Let us work through a set of 14 crystals that contain thallium. Their mean nearest-neighbour distance, formation energy and density were calculated with the unnamed code at the PBEsol level and are listed below. The mean atomic mass needs no calculation of the electronic structure. The formula is enough to give it.

| crystal | structure | mean atomic mass (u) | mean nearest-neighbour distance (Å) | formation energy (eV/atom) | density (g/cm³) |
|---|---|---|---|---|---|
| TlIr2Ge2 | P-3m1 | 146.8 | 2.482 | 0.076 | 13.6 |
| Tl2PbO3 | Cmcm | 110.7 | 2.244 | -0.660 | 9.6 |
| TlP | CsCl type | 117.7 | 3.027 | 0.527 | 9.2 |
| TlBiO3 | Pbcm | 92.3 | 2.119 | -0.624 | 8.9 |
| ScZnTl | P6_3/mmc | 104.9 | 2.793 | -0.270 | 8.8 |
| Tl4TeC2S | R3m | 125.2 | 2.394 | 0.853 | 8.4 |
| CsTlOs4O12 | I-4m2 | 71.7 | 2.024 | -1.176 | 8.3 |
| InTlTe2 | I4/mcm | 143.6 | 3.008 | -0.326 | 7.6 |
| GaTlTe2 | I4/mcm | 132.3 | 2.836 | -0.330 | 7.5 |
| GaTlTeSe | Ima2 | 120.2 | 2.704 | -0.420 | 7.3 |
| NbTlO3 | Pbcm | 69.1 | 1.974 | -2.020 | 6.5 |
| KTl2AsO4 | I-42m | 73.3 | 2.087 | -1.225 | 6.3 |
| Al2TlAgF8 | I4/mmm | 43.2 | 1.973 | -2.774 | 5.4 |
| KLi3Tl2I3Br3 | Cm | 90.8 | 2.972 | -1.287 | 5.0 |

Now compare mean atomic mass with mean nearest-neighbour distance. On the whole, the crystals with a higher mean atomic mass are also the ones whose mean nearest-neighbour distance is larger. A departure from this is found for TlIr2Ge2 and TlP. Although the mean atomic mass of TlIr2Ge2 is higher (146.8 u versus 117.7 u), its mean nearest-neighbour distance is smaller (2.482 Å versus 3.027 Å).